### Point defects in crystals that contain copper: density of states near the Fermi level and change in volume per atom

This memo reports density of states near the Fermi level and change in volume per atom for 8 point defects in crystals that contain copper. All values come from r2SCAN calculations in the unnamed code.

| crystal | crystal structure | defect | DOS within 0.4 eV of the Fermi level (states/eV per atom) | change in volume (%) |
|---|---|---|---|---|
| Al2NiCu | P4/mmm | 12.5% Ag | 0.226 | 1.725 |
| Cu2GeSe3 | Imm2 | Sb-doped, cell of 30 atoms | 0.237 | 1.479 |
| Cu3Sn | P6_3/mmc | Mn-doped, cell of 24 atoms | 0.281 | 1.191 |
| LuCu5 | F-43m | Pd-doped, cell of 24 atoms | 0.469 | 0.418 |
| Cu2PS4 | I-42m | As-doped, cell of 56 atoms | 0.698 | 0.031 |
| NiCu2Au | P2/m | 12.5% Li | 0.587 | -1.567 |
| Cu3BiSe4 | I-42m | W-doped, cell of 32 atoms | 0.475 | -1.855 |
| Al2Cu | I4/mcm | 6.25% Ni | 0.327 | -1.915 |

In general, where the change in volume per atom is larger, the density of states near the Fermi level is lower. Compare As-doped Cu2PS4 and Al2Cu with 6.25% Ni. The change in volume per atom of As-doped Cu2PS4 is larger, 0.031 % against -1.915 %, yet its density of states near the Fermi level of 0.698 states/eV per atom is higher than the 0.327 states/eV per atom of Al2Cu with 6.25% Ni. At 1.725 %, the change in volume per atom of Al2NiCu with 12.5% Ag is the largest in the set. Al2Cu with 6.25% Ni has the smallest, -1.915 %.